# Formation energy and mean nearest-neighbour distance for crystals that contain tantalum

We calculated the formation energy and mean nearest-neighbour distance of 9 crystals that contain tantalum. The method was LDA, and the program was VASP. The results are in the table.

```
crystal,structure,formation energy (eV/atom),mean nearest-neighbour distance (Å)
TaNb,R-3m,0.1614,2.814
Ta3Nb3W2,Pmmm,-0.0303,2.781
TiTaRu2,Heusler,-0.5252,2.664
Ta3SnS6,P6_3/mcm,-1.1945,2.483
TiTaAlC,P6_3mc,-0.7117,2.284
Zr4TaC5,I4/mmm,-0.8868,2.263
ZrTaNb2N4,P3m1,-1.6910,2.184
TaSi5C6,P3m1,-0.0994,1.899
Li2TaVO6,C2/m,-2.7616,1.898
```

A larger mean nearest-neighbour distance generally went with a higher formation energy. This was a tendency, not a strict rule. The tendency failed for Ta3SnS6 and TaSi5C6. Ta3SnS6 had a larger mean nearest-neighbour distance (2.483 Å against 1.899 Å). But its formation energy of -1.1945 eV/atom was lower than the -0.0994 eV/atom of TaSi5C6. The highest formation energy belonged to TaNb. It came to 0.1614 eV/atom. The lowest belonged to Li2TaVO6, at -2.7616 eV/atom.